### Computed mean nearest-neighbour distance and surface energy for films that contain cadmium

This table covers 6 films that contain cadmium. It shows the mean nearest-neighbour distance and surface energy of each. The values were computed with CHGNet 0.3.0+D3(BJ), using the chgnet package.

| crystal | crystal structure | film | mean nearest-neighbour distance (Å) | surface energy (J/m²) |
|---|---|---|---|---|
| CdS(10-10) | wurtzite | 14.3 Å | 2.52 | 0.412 |
| CdZnS2(11-20) | P3m1 | 4.0 Å | 2.32 | 0.419 |
| CdS2(001) | Pa-3 | 6.3 Å | 2.28 | 0.357 |
| Cd2SnO4(010) | Pbam | 14.9 Å | 2.13 | 0.958 |
| MgZn2CdO4(010) | Amm2 | 4.0 Å | 1.97 | 2.176 |
| CdSe2O5(001) | C2/c | 10.4 Å | 1.78 | 0.301 |

No clear link between the mean nearest-neighbour distance and the surface energy appears in this table. The highest surface energy belongs to MgZn2CdO4(010), with 2.176 J/m². The lowest belongs to CdSe2O5(001), with 0.301 J/m².